We calculated the mean nearest-neighbour distance and surface energy of 10 films with (0001) faces using EAM as implemented in LAMMPS, and the results are collected in the following table.

```
crystal   crystal structure    film  mean nearest-neighbour distance (Å)  surface energy (J/m²)
Cu(0001)                hcp   6.3 Å                               2.5230                   1.21
Al(0001)                hcp   9.4 Å                               2.8180                   0.84
Pb(0001)                hcp  17.5 Å                               3.4546                   0.35
Zr(0001)             P6/mmm  11.5 Å                               3.0020                   1.68
Au(0001)                hcp  21.9 Å                               2.8458                   0.78
Mg(0001)                hcp  20.6 Å                               3.1591                   0.36
Ni(0001)                hcp  16.3 Å                               2.4823                   1.43
Ag(0001)                hcp  14.5 Å                               2.8737                   0.91
Ru(0001)                hcp  12.9 Å                               2.6572                   3.03
Co(0001)                hcp  18.1 Å                               2.4785                   2.31
```

A lower surface energy is mostly found in crystals whose mean nearest-neighbour distance is larger. For Zr(0001) and Al(0001) the tendency does not hold. With 3.0020 Å, the mean nearest-neighbour distance of Zr(0001) is larger than the 2.8180 Å of Al(0001), yet its surface energy, 1.68 J/m², is higher than 0.84 J/m². The mean nearest-neighbour distance ranges from 2.4785 Å for Co(0001) to 3.4546 Å for Pb(0001).